**Maximum zone-centre phonon frequency without LO shift, elastic constant C33 and volume per atom calculated for crystals of space group P-6m2 that contain copper**

The following table gives maximum zone-centre phonon frequency without LO shift, elastic constant C33 and volume per atom for 10 crystals of space group P-6m2 that contain copper. The values were obtained with PET-OMat-S, as implemented in UPET.

| crystal | max. phonon at Γ, no LO shift (cm⁻¹) | C33 (GPa) | volume per atom (Å³) |
|---|---|---|---|
| Cu6PtRh | 240 | 270.55 | 12.69 |
| GaCu6Bi | 209 | 160.63 | 14.46 |
| Al6CoCu | 370 | 183.86 | 14.90 |
| Ni2CuMo | 274 | 309.99 | 12.45 |
| InCo3NiCu3 | 273 | 249.09 | 12.46 |
| InTlCo2Cu2 | 209 | 221.66 | 15.07 |
| Cu2PdSn | 261 | 148.07 | 17.22 |
| CuRu3 | 284 | 384.44 | 13.53 |
| NaLi2CuS2 | 405 | 51.29 | 15.70 |
| Co3Cu5Ru2 | 275 | 287.87 | 12.02 |

As a tendency, the elastic constant C33 is lower for the crystals with a larger volume per atom. InTlCo2Cu2 and GaCu6Bi run against this tendency. The volume per atom is 15.07 Å³ for InTlCo2Cu2 and 14.46 Å³ for GaCu6Bi, but the elastic constant C33 of InTlCo2Cu2, 221.66 GPa, is higher than that of GaCu6Bi, 160.63 GPa. Among these crystals, the elastic constant C33 is highest for CuRu3, at 384.44 GPa, and lowest for NaLi2CuS2, at 51.29 GPa.